Below are electronic permittivity and band gap for 12 crystals of space group P-3m1, as obtained from calculations with PBE in VASP. The column for mean atomic mass is computed from the formula alone.

```
crystal       electronic relative permittivity  band gap (eV)  mean atomic mass (u)
CsLi3O2                                   2.72          2.061                    31
SrMg2N2                                   6.15          1.700                    33
K3AgSe2O8                                 3.02          2.062                    37
BaSr2Ti3O9                                6.48          1.760                    40
Rb2ZrF6                                   2.15          6.863                    42
K2PtF6                                    2.32          2.493                    43
HfAl2CdO6                                 4.29          1.814                    44
BaSr2TiSn2O9                              4.87          2.546                    49
Ag2PtF6                                   3.66          1.997                    58
Cs2HfF6                                   2.22          7.223                    62
Lu2SO2                                    5.05          3.087                    83
Cs3Sb2I9                                  5.14          1.553                   127
```

Band gap and electronic permittivity tend to move in opposite directions here. Crystals with a larger band gap mostly show a lower electronic permittivity. Lu2SO2 and CsLi3O2 do not follow this tendency. Lu2SO2 has the larger band gap (3.087 eV against 2.061 eV), but its electronic permittivity is higher (5.05 against 2.72). Mean electronic permittivity: 5.83 for the 3 crystals that contain strontium, 3.40 for the remaining ones.